Here we look at 19 crystals that contain iodine. Their formation energy, band gap and mean nearest-neighbour distance were calculated with PBEsol, using VASP 6.6.1, and are given in the table. Only the mean atomic mass is not a calculated result here. It follows from the formula alone.

| crystal | formation energy (eV/atom) | band gap (eV) | mean nearest-neighbour distance (Å) | mean atomic mass (u) |
|---|---|---|---|---|
| CrP4H12ICl2 (C2/m) | -0.26 | 1.09 | 1.6220 | 19 |
| NaLiICl (P4/mmm) | -1.56 | 4.19 | 2.8513 | 48 |
| InIO3 (P6_3) | -0.53 | 0.00 | 2.2130 | 58 |
| Cu4ICl3 (P-43m) | -0.37 | 0.61 | 2.3401 | 61 |
| K4HI3 (Pm-3m) | -1.20 | 2.97 | 3.4337 | 67 |
| Ca4IBr7 (Cm) | -2.13 | 3.91 | 2.8847 | 71 |
| Li2TaNbP2I2 (P-6m2) | -0.48 | 0.00 | 2.5612 | 75 |
| Rb2SI3Cl3 (R3m) | -0.92 | 0.99 | 2.7364 | 77 |
| Cu4I3Cl (Cm) | -0.29 | 0.77 | 2.4447 | 84 |
| BaZrPI (R3m) | -1.18 | 0.00 | 2.8338 | 97 |
| BaICl (half-Heusler) | -2.22 | 4.39 | 3.3767 | 100 |
| Mn2BiSbSe4I2 (Cm) | -0.40 | 0.34 | 2.6811 | 101 |
| Ca2BiI (P3m1) | -1.20 | 1.44 | 3.1141 | 104 |
| LuCuAsI (P3m1) | -0.55 | 1.07 | 2.4825 | 110 |
| Rb2AgSbI6 (P4/mmm) | -0.91 | 0.00 | 3.1157 | 116 |
| NaTlI2 (P4/mmm) | -1.00 | 1.82 | 3.4980 | 120 |
| CsRbAgSbI6 (P4mm) | -0.94 | 0.00 | 3.1307 | 121 |
| Cs2AuSbI6 (P4/mmm) | -0.92 | 0.00 | 3.1449 | 135 |
| CsAgPb2I6 (P4/mmm) | -0.61 | 0.55 | 3.3001 | 142 |

When we compare the mean nearest-neighbour distance with the formation energy, we see that a larger mean nearest-neighbour distance usually comes with a lower formation energy. This does not hold for CsAgPb2I6 and NaLiICl, though: the mean nearest-neighbour distance of CsAgPb2I6 is larger (3.3001 Å compared with 2.8513 Å), yet its formation energy is higher than that of NaLiICl (-0.61 eV/atom compared with -1.56 eV/atom). Although K4HI3 and BaICl are very close in mean nearest-neighbour distance, at 3.4337 Å and 3.3767 Å, their formation energies of -1.20 eV/atom and -2.22 eV/atom are far apart. The largest mean nearest-neighbour distance we found belongs to NaTlI2, at 3.4980 Å. The smallest belongs to CrP4H12ICl2, at 1.6220 Å.

Keep in mind that these calculations cannot show whether every one of these crystals can be made. Some are only known on paper.